For this entry we calculated the elastic constant C44, lattice parameter c and volume per atom of 13 crystals with the wurtzite structure, using PET-MAD-S 1.6 as implemented in UPET 0.3.1.

| crystal | C44 (GPa) | c (Å) | volume per atom (Å³) |
|---|---|---|---|
| InN | 48.5 | 5.710 | 15.5 |
| SiGe | 40.0 | 6.478 | 21.4 |
| HgS | 10.4 | 6.856 | 26.2 |
| ZnTe | 20.0 | 7.095 | 28.5 |
| InP | 24.5 | 6.852 | 25.7 |
| VN | 44.6 | 5.369 | 10.7 |
| HgTe | 11.2 | 7.648 | 35.6 |
| SiC | 144.4 | 5.053 | 10.4 |
| CuO | 10.9 | 5.305 | 11.2 |
| ZnO | 37.5 | 5.215 | 11.8 |
| GeSn | 23.2 | 7.138 | 29.1 |
| MgSe | 15.5 | 6.820 | 26.4 |
| MgTe | 11.6 | 7.469 | 33.8 |

The volume per atom ranges from 10.4 Å³ for SiC up to 35.6 Å³ for HgTe. Crystals with a larger lattice parameter c tend to have a larger volume per atom as well, though this is a tendency and not a strict rule. For VN and ZnO the rule breaks down. The lattice parameter c is 5.369 Å for VN and 5.215 Å for ZnO, while the volume per atom is 10.7 Å³ for VN and 11.8 Å³ for ZnO, so the volume per atom of VN is smaller.